Below you'll find density of states near the Fermi level, net spin moment per atom and degree of spin polarisation near the Fermi level for 10 crystals that contain titanium. These are calculated values (SCAN, run in VASP). The atomic positions and cells were relaxed with PBE first, and the calculations here were run on those structures. The mean atomic mass isn't a calculated result. It follows directly from the formula.

| crystal | structure | DOS within 0.2 eV of the Fermi level (states/eV per atom) | net moment per atom (μB) | mean atomic mass (u) | degree of spin polarisation (%) |
|---|---|---|---|---|---|
| TiCo4W | F-43m | 0.8 | 1.1 | 77.91 | 9.5 |
| TiTaAg2 | P4/mmm | 0.7 | 0.2 | 111.14 | 14.2 |
| TiCu4W | F-43m | 0.8 | 0.5 | 80.98 | 15.0 |
| TiAl2Co | R-3m | 0.7 | 0.5 | 40.19 | 19.0 |
| TiCo2Ag | P-6m2 | 0.7 | 0.7 | 68.40 | 20.9 |
| Ba2TiTaO6 | P4/mmm | 0.2 | 0.1 | 59.95 | 34.5 |
| TiCr3N4 | Pm-3m | 0.2 | 1.0 | 32.49 | 51.4 |
| Ti2BiSbO6 | Cm | 0.2 | 0.2 | 52.25 | 71.2 |
| TiNbO4 | P-4m2 | 0.5 | 0.2 | 34.13 | 98.3 |
| TiVO4 | I-4m2 | 0.6 | 0.2 | 27.13 | 100.0 |

Broadly, the crystals with a higher degree of spin polarisation near the Fermi level are the ones with a lower mean atomic mass, though there are exceptions. It doesn't hold for Ba2TiTaO6 and TiAl2Co. With 34.5 % against 19.0 %, Ba2TiTaO6 has the higher degree of spin polarisation near the Fermi level of the two, yet its mean atomic mass (59.95 u) is higher than that of TiAl2Co (40.19 u). The degree of spin polarisation near the Fermi level ranges from 9.5 % for TiCo4W up to 100.0 % for TiVO4.